For 12 crystals of two elements we have calculated the Fermi velocity and density of states near the Fermi level with PBEsol, using CP2K 2026.2, and the results are collected in the following table. The geometry of each crystal comes from an earlier relaxation with PBE, which is a different method from the one used here. The mean atomic mass needs no calculation of this kind, since the formula determines it.

```
crystal             mean atomic mass (u)  mean Fermi velocity (×10⁵ m/s)  DOS within 0.2 eV of the Fermi level (states/eV per atom)
Ta2C (CdI2 type)                  124.64                            4.15                                                       0.24
AlNi (CsCl type)                   42.84                            6.88                                                       0.43
NbN (rock salt)                    53.46                            8.52                                                       0.49
TaRe (Cmmm)                       183.58                            6.54                                                       0.53
IrMo (Pmma)                       144.09                            5.42                                                       0.68
TaMo (Cmmm)                       138.45                            6.47                                                       0.72
V2H (C2/m)                         34.30                            3.34                                                       0.73
Ir2Ru (CdI2 type)                 161.84                            6.36                                                       0.91
TiW2 (Fmmm)                       138.52                            4.47                                                       1.01
Ni3Cu (I4/mmm)                     59.91                            2.14                                                       1.27
LaY (NiAs type)                   113.91                            2.84                                                       1.40
Ti3Ag (Cu3Au type)                 62.87                            1.64                                                       1.84
```

As a broad tendency, the crystals with the higher density of states near the Fermi level are those with the lower Fermi velocity, but the tendency admits exceptions. The tendency does not hold for TaMo and Ta2C. Here the crystal with the higher density of states near the Fermi level, TaMo (0.72 states/eV per atom against 0.24 states/eV per atom), has the higher Fermi velocity: 6.47 ×10⁵ m/s against 4.15 ×10⁵ m/s. The comparison of TiW2 with V2H likewise runs against the trend. The density of states near the Fermi level of TiW2 is higher (1.01 states/eV per atom versus 0.73 states/eV per atom), but its Fermi velocity of 4.47 ×10⁵ m/s is higher than the 3.34 ×10⁵ m/s of V2H. Among the 3 crystals that contain tantalum, the mean density of states near the Fermi level is 0.50 states/eV per atom. The remaining crystals have a mean of 0.97 states/eV per atom.